**Results for crystals of space group P4/mmm: mean nearest-neighbour distance, maximum zone-centre phonon frequency without LO shift and minimum optical phonon frequency**

This table holds mean nearest-neighbour distance, maximum zone-centre phonon frequency without LO shift and minimum optical phonon frequency of 13 crystals of space group P4/mmm, each computed with r2SCAN using VASP.

\begin{tabular}{lrrr}
\hline
crystal & mean nearest-neighbour distance (Å) & max. phonon at Γ, no LO shift (cm⁻¹) & min. optical phonon at Γ (cm⁻¹) \\
\hline
Mg3BN3 & 1.7493 & 1777.46 & 152.9 \\
TiMoCN & 2.1435 & 564.02 & 178.1 \\
Sc5AlN6 & 2.1551 & 807.45 & -136.7 \\
TiNbCN & 2.1824 & 584.18 & 231.1 \\
SrAgO2 & 2.2487 & 559.63 & 98.8 \\
ZrHfC2 & 2.3366 & 569.11 & 179.1 \\
HfTaB2 & 2.3442 & 642.75 & 142.4 \\
Ga2Cu & 2.5127 & 246.81 & 68.0 \\
TiAl6W & 2.6844 & 383.39 & 137.6 \\
Mg4GeSn & 2.8199 & 319.35 & 95.8 \\
CdGeSe2 & 2.8264 & 155.16 & -122.1 \\
BaPd2Sb2 & 2.8968 & 184.23 & 46.7 \\
CdSnTe2 & 3.1057 & 99.43 & 23.2 \\
\hline
\end{tabular}

Of all entries, CdSnTe2 has the largest mean nearest-neighbour distance at 3.1057 Å, while Mg3BN3 has the smallest at 1.7493 Å. The maximum zone-centre phonon frequency without LO shift tends to fall as the mean nearest-neighbour distance rises, with some exceptions. Not every pair follows this. For HfTaB2 the mean nearest-neighbour distance is 2.3442 Å, for TiMoCN it is 2.1435 Å, yet the maximum zone-centre phonon frequency without LO shift of HfTaB2, at 642.75 cm⁻¹, is higher than the 564.02 cm⁻¹ of TiMoCN. Where the table gives a negative frequency, the mode is imaginary. This form of the structure is thus not stable.